**Films with (001) faces that contain silicon, calculated band gap, surface energy relative to the bulk and H2 and ionisation energy**

Calculations with PBE in GPAW gave band gap, surface energy relative to the bulk and H2 and ionisation energy for 8 films with (001) faces that contain silicon, as tabulated below.

```
crystal       crystal structure              film  band gap (eV)  surface energy against bulk and H2 (J/m²)  ionisation energy (eV)
Si(001)                 diamond   4.1 Å, H-capped           2.30                                      0.463                     5.7
Si2Ge(001)                 C2/m  11.5 Å, H-capped           0.94                                      0.193                     4.6
Si3Ge(001)                 C2/m  20.0 Å, H-capped           0.78                                      0.503                     4.6
SiGeSn2(001)               C2/m   7.5 Å, H-capped           0.75                                      0.684                     4.9
SiGe(001)                  Pmma  22.4 Å, H-capped           0.72                                      0.685                     4.5
SiGe2Sn(001)               C2/m  14.2 Å, H-capped           0.43                                      0.504                     4.5
SiGe2(001)                 Cmcm  13.1 Å, H-capped           0.36                                      0.238                     4.3
SiSn(001)                  Pmma  12.2 Å, H-capped           0.30                                      0.836                     4.5
```

Ionisation energy generally follows band gap: crystals whose band gap is larger mostly have a higher ionisation energy. The tendency does not hold for Si2Ge(001) and SiGeSn2(001). With band gap values of 0.94 eV and 0.75 eV, the ionisation energy of Si2Ge(001) is lower: 4.6 eV against 4.9 eV. At the top of the ionisation energy range is Si(001) with 5.7 eV. At the bottom is SiGe2(001) with 4.3 eV.